# Crystals that contain molybdenum compared by effective hole mass and band gap

Using SIESTA with PBE, effective hole mass and band gap were calculated for 6 crystals that contain molybdenum. The table gives the results. The crystal structures were relaxed beforehand with r2SCAN+D3(BJ). No calculation lies behind the mean atomic mass. It is fixed by the composition in the formula.

| crystal | structure | hole mass (mₑ) | band gap (eV) | mean atomic mass (u) |
|---|---|---|---|---|
| NbReMoS6 | Cm | 0.9 | 0.488 | 63 |
| W3MoTe2Se6 | Pm | 1.0 | 0.767 | 115 |
| W3MoTe2Se3S3 | Pm | 0.9 | 0.529 | 103 |
| W3MoTe2Se5S | Pm | 1.0 | 0.709 | 111 |
| W3MoTe2S6 | Pm | 0.9 | 0.637 | 91 |
| W3MoTe2SeS5 | Pm | 0.9 | 0.714 | 95 |

A higher mean atomic mass tends to come with a larger band gap in this set. W3MoTe2Se3S3 and W3MoTe2S6 go against this: W3MoTe2Se3S3 has the higher mean atomic mass (103 u against 91 u), yet its band gap is smaller, 0.529 eV against 0.637 eV.